### Values of distance to the site's neighbours and change in volume per atom for point defects in crystals that contain bismuth

The distance to the site's neighbours and change in volume per atom shown here for 11 point defects in crystals that contain bismuth come from SevenNet-0 calculations run in SevenNet.

```
crystal     crystal structure                                                                defect  mean distance to neighbours (Å)  change in volume (%)
ScBiO3                    R3c                                            Fe-doped, cell of 30 atoms                            2.081                -1.468
LuPtBi           half-Heusler                                                              12.5% Ni                            2.819                -1.375
GdBi2ClO4              P4/mmm                         25% Sn, −3% biaxial strain in the (001) plane                            2.112                -1.274
Lu2AgIrBi2                R3m                                            Co-doped, cell of 24 atoms                            2.812                -1.183
AgPtBi2                 P-3m1                                            Mg-doped, cell of 36 atoms                            2.853                -1.011
TlBiTe2                  R-3m                                            Ca-doped, cell of 28 atoms                            3.291                -0.979
CuBiTeO                P4/nmm                                             F-doped, cell of 32 atoms                            2.533                 0.775
Li6BiSb                  R-3m  Mg-doped, −0.5% biaxial strain in the (0001) plane, cell of 32 atoms                            3.077                 0.873
LuBi2ClO4              P4/mmm                                            Br-doped, cell of 32 atoms                            3.646                 1.011
Bi2SiO5                Cmc2_1                                            Ge-doped, cell of 32 atoms                            1.775                 1.321
BiVO4                I4_1/amd                                             P-doped, cell of 36 atoms                            2.109                 3.088
```

The change in volume per atom ranges from -1.468 % for Fe-doped ScBiO3 up to 3.088 % for P-doped BiVO4. Knowing the change in volume per atom of a crystal here doesn't tell you much about its distance to the site's neighbours. For the 6 crystals that contain oxygen, the mean change in volume per atom comes to 0.576 %. The remaining crystals average -0.735 %.